**Point defects in crystals that contain vanadium: defect formation energy and maximum shift of a host atom**

Below are the defect formation energy and maximum shift of a host atom of 9 point defects in crystals that contain vanadium, each calculated with PET-MAD-S 1.6 using UPET.

\begin{tabular}{lrrrr}
\hline
crystal & crystal structure & defect & defect formation energy (eV) & max. shift of a host atom (Å) \\
\hline
V3Si & Pm-3n & Si-on-V antisite, cell of 32 atoms & -0.32 & 0.06 \\
V & bcc & V interstitial, cell of 33 atoms & 3.99 & 0.51 \\
Ta2VC3 & P-3m1 & V-on-Ta antisite, cell of 24 atoms & 0.37 & 0.08 \\
TiVC2 & R-3m & C interstitial, cell of 29 atoms & 2.70 & 1.62 \\
ScVB4 & Pmmm & B vacancy (site 1 of 2), cell of 23 atoms & 2.85 & 0.08 \\
VSiC2 & P3m1 & Si-on-C antisite (next to 4 V), cell of 32 atoms & 3.20 & 0.87 \\
Ta2V & I4/mmm & Ta vacancy, cell of 26 atoms & 3.34 & 0.12 \\
V2RuMo & Heusler & Mo-on-Ru antisite, cell of 32 atoms & 0.40 & 0.02 \\
TaVC2 & P4/mmm & C vacancy (next to 4 Ta and 2 V), cell of 31 atoms & 0.70 & 0.09 \\
\hline
\end{tabular}

- On the whole, the maximum shift of a host atom follows the defect formation energy: a higher defect formation energy mostly comes with a larger maximum shift of a host atom.
- The Ta vacancy in Ta2V and the C interstitial in TiVC2 do not fit the tendency. With 3.34 eV against 2.70 eV, the Ta vacancy in Ta2V has the higher defect formation energy, while its maximum shift of a host atom of 0.12 Å is smaller than the 1.62 Å of the C interstitial in TiVC2.
- Mean maximum shift of a host atom: 0.67 Å for the 4 crystals that contain carbon, 0.16 Å for all others.
- The C interstitial in TiVC2 has the largest maximum shift of a host atom here (1.62 Å), while the Mo-on-Ru antisite in V2RuMo has the smallest (0.02 Å).